For 11 crystals of four elements we calculated the density, density of states near the Fermi level and volume per atom with PBEsol, using VASP, and collected the results in the table below.

| crystal | structure | density (g/cm³) | DOS within 0.2 eV of the Fermi level (states/eV per atom) | volume per atom (Å³) |
|---|---|---|---|---|
| AlGaB2P4 | Pmm2 | 3.168 | 0.3 | 15.9 |
| Be2SeSO2 | R3m | 3.773 | 0.2 | 11.8 |
| Co3GeSnS2 | R-3m | 7.325 | 0.6 | 14.0 |
| LaSmSb2Te2 | P4mm | 7.467 | 1.5 | 29.2 |
| HfTi2N2O | I4mm | 8.642 | 0.5 | 10.2 |
| TiTaCr2C2 | P4mm | 8.998 | 0.4 | 11.0 |
| TiTaCN | P4/mmm | 10.382 | 0.3 | 10.2 |
| Zr2Ta3NbN3 | Cm | 11.480 | 0.3 | 13.8 |
| ZnPd6BBi | P-6 | 11.628 | 0.4 | 14.7 |
| Co3Ni2IrRu2 | Pmmm | 12.299 | 1.2 | 11.6 |
| Al2Cu2Au3Pd2 | P3m1 | 12.383 | 0.3 | 14.7 |

Al2Cu2Au3Pd2 has the highest density in the table, at 12.383 g/cm³. The lowest density belongs to AlGaB2P4, at 3.168 g/cm³. We see no clear connection between the density and the volume per atom of these crystals. Mean atomic mass divided by volume per atom gives the density. In the units used here, u and Å³, a factor of 1.6605 turns this into g/cm³. With densities of 7.325 g/cm³ and 7.467 g/cm³, Co3GeSnS2 and LaSmSb2Te2 are nearly alike in this respect. Their volumes per atom, however, are 14.0 Å³ and 29.2 Å³.